Maximum zone-centre phonon frequency without LO shift and lattice parameter a across crystals of space group P3m1 that contain arsenic

The numbers below are calculated, not measured: maximum zone-centre phonon frequency without LO shift and lattice parameter a for 7 crystals of space group P3m1 that contain arsenic, obtained with CHGNet 0.3.0 in the chgnet package. Keep in mind that the mean atomic mass comes from the formula, not from the calculations.

| crystal | mean atomic mass (u) | max. phonon at Γ, no LO shift (cm⁻¹) | a (Å) |
|---|---|---|---|
| GaInSbAs | 95.3 | 150.53 | 4.369 |
| Cd2AsCl | 83.8 | 152.88 | 4.523 |
| AlIn3SbAs3 | 89.7 | 208.21 | 4.245 |
| AlGaSbAs | 73.3 | 228.02 | 4.185 |
| Ga2AsP | 61.3 | 259.34 | 3.938 |
| AlIn3As3P | 78.4 | 311.62 | 4.184 |
| AlIn3As3N | 76.3 | 483.52 | 3.985 |

Of all the entries, GaInSbAs has the lowest maximum zone-centre phonon frequency without LO shift (150.53 cm⁻¹), while AlIn3As3N has the highest (483.52 cm⁻¹). There is a general tendency for the maximum zone-centre phonon frequency without LO shift to be lower when the lattice parameter a is larger, but it is a tendency, not a strict rule. Cd2AsCl and GaInSbAs go against the trend. The lattice parameter a is larger for Cd2AsCl (4.523 Å versus 4.369 Å), but the maximum zone-centre phonon frequency without LO shift of Cd2AsCl (152.88 cm⁻¹) is higher than that of GaInSbAs (150.53 cm⁻¹). Averaged over the 4 crystals that contain aluminium, the maximum zone-centre phonon frequency without LO shift comes to 307.84 cm⁻¹, compared with 187.58 cm⁻¹ for the remaining ones.